The table below covers 7 films that contain antimony. Its columns give the band gap and ionisation energy. None of these values was measured. They come from PBEsol+D3(BJ) calculations in SIESTA. The geometry of each crystal was relaxed earlier, using r2SCAN.

```
crystal,crystal structure,film,band gap (eV),ionisation energy (eV)
Ga2InSb3(100),I-4m2,8.9 Å,0.57,4.44
Al2GaInSb2P2(010),Cm,10.4 Å,0.79,4.57
AlIn2Sb3(100),I-4m2,9.1 Å,0.80,4.57
InCdSbS(11-20),R3m,11.0 Å,0.95,4.87
In5Sb2AsP2(11-20),R3m,8.7 Å,0.97,4.81
In5Sb2P3(100),Imm2,8.6 Å,1.14,4.85
Al2InSb3(100),Imm2,4.4 Å,1.45,4.95
```

In most cases a larger band gap goes with a higher ionisation energy. The tendency does not always hold. For In5Sb2AsP2(11-20) the band gap is 0.97 eV, for InCdSbS(11-20) it is 0.95 eV. The ionisation energy of In5Sb2AsP2(11-20) is 4.81 eV, which is lower than the 4.87 eV of InCdSbS(11-20). The ionisation energy spans a range from 4.44 eV for Ga2InSb3(100) to 4.95 eV for Al2InSb3(100).